Gallium vacancies compared by density of states near the Fermi level and maximum shift of a host atom

For 8 gallium vacancies, the density of states near the Fermi level and maximum shift of a host atom given here were calculated with PBE, using the unnamed plane-wave code.

| crystal | crystal structure | defect | DOS within 0.4 eV of the Fermi level (states/eV per atom) | max. shift of a host atom (Å) |
|---|---|---|---|---|
| AlGa5Ru6 | Pmmm | Ga vacancy (site 2 of 3), cell of 23 atoms | 1.006 | 0.070 |
| GaNi | CsCl type | Ga vacancy, cell of 31 atoms | 0.514 | 0.083 |
| GaInTe2 | P4/mmm | Ga vacancy, cell of 31 atoms | 0.422 | 0.093 |
| Ga3Ge2 | R-3m | Ga vacancy (next to 6 Ga and 6 Ge), cell of 34 atoms | 0.431 | 0.174 |
| Ga2In2Sb3As | R3m | Ga vacancy (next to 1 As and 3 Sb), cell of 31 atoms | 0.284 | 0.337 |
| Ga2BiSb | R3m | Ga vacancy (next to 3 Bi and 1 Sb), cell of 27 atoms | 0.290 | 0.434 |
| AlGaAsN | P3m1 | Ga vacancy, cell of 35 atoms | 0.177 | 0.528 |
| Ga4In2Sb5P | Pm | Ga vacancy (site 4 of 4), cell of 23 atoms | 0.334 | 0.615 |

The density of states near the Fermi level and the maximum shift of a host atom tend to move in opposite directions: where the density of states near the Fermi level is higher, the maximum shift of a host atom is mostly smaller. One departure from this pattern concerns the Ga vacancy in Ga4In2Sb5P and the Ga vacancy in Ga2In2Sb3As. The density of states near the Fermi level of the Ga vacancy in Ga4In2Sb5P is higher (0.334 states/eV per atom against 0.284 states/eV per atom), while its maximum shift of a host atom is larger (0.615 Å against 0.337 Å). Among the crystals listed, the Ga vacancy in AlGa5Ru6 has the highest density of states near the Fermi level, at 1.006 states/eV per atom, and the Ga vacancy in AlGaAsN the lowest, at 0.177 states/eV per atom.